Films that contain nickel: mean nearest-neighbour distance, density of states near the Fermi level and surface energy

In the following table I have gathered the mean nearest-neighbour distance, density of states near the Fermi level and surface energy of 7 films that contain nickel, which were obtained from vdW-DF-cx calculations carried out in SIESTA.

| crystal | crystal structure | film | mean nearest-neighbour distance (Å) | DOS within 0.2 eV of the Fermi level (states/eV per atom) | surface energy (J/m²) |
|---|---|---|---|---|---|
| NiSi2(111) | fluorite | 9.3 Å | 2.3275 | 0.4 | 1.4 |
| NiGe(010) | Pnma | 5.2 Å | 2.3352 | 0.5 | 1.8 |
| Al4Ni3(001) | C2/m | 4.5 Å | 2.4100 | 0.6 | 1.9 |
| MnNi(110) | CsCl type | 4.1 Å | 2.4149 | 0.7 | 2.5 |
| NiPt(110) | P4/mmm | 9.5 Å | 2.5789 | 1.6 | 2.8 |
| HfCoNiSi2(100) | I-4m2 | 5.6 Å | 2.3299 | 1.0 | 2.8 |
| Co3Ni(110) | P4/mmm | 5.2 Å | 2.4166 | 1.5 | 3.4 |

Of all the crystals in the table, Co3Ni(110) has the highest surface energy at 3.4 J/m², while NiSi2(111) has the lowest surface energy at 1.4 J/m². There is a tendency in the table for a higher surface energy to go together with a higher density of states near the Fermi level, even if not every crystal fits it. An example that breaks the trend is Co3Ni(110), whose surface energy of 3.4 J/m² is higher than the 2.8 J/m² of NiPt(110), but whose density of states near the Fermi level of 1.5 states/eV per atom is lower than the 1.6 states/eV per atom of NiPt(110).